Listed here are 6 single layers together with their minimum direct gap and mean nearest-neighbour distance. All values were obtained from SCAN calculations carried out in VASP.

| crystal | minimum direct gap (eV) | mean nearest-neighbour distance (Å) |
|---|---|---|
| CdI2 | 3.053 | 3.0063 |
| SnSe2 | 1.401 | 2.7155 |
| SnO | 2.565 | 2.1131 |
| GaN | 2.807 | 1.8387 |
| AlN | 4.124 | 1.7898 |
| BN | 5.301 | 1.4423 |

There is a general tendency for the mean nearest-neighbour distance to be smaller when the minimum direct gap is larger. The tendency does not hold for CdI2 and SnO: CdI2 has the larger minimum direct gap of the two, 3.053 eV against 2.565 eV, but its mean nearest-neighbour distance, 3.0063 Å, is larger than that of SnO, 2.1131 Å. The largest minimum direct gap belongs to BN (5.301 eV), the smallest to SnSe2 (1.401 eV).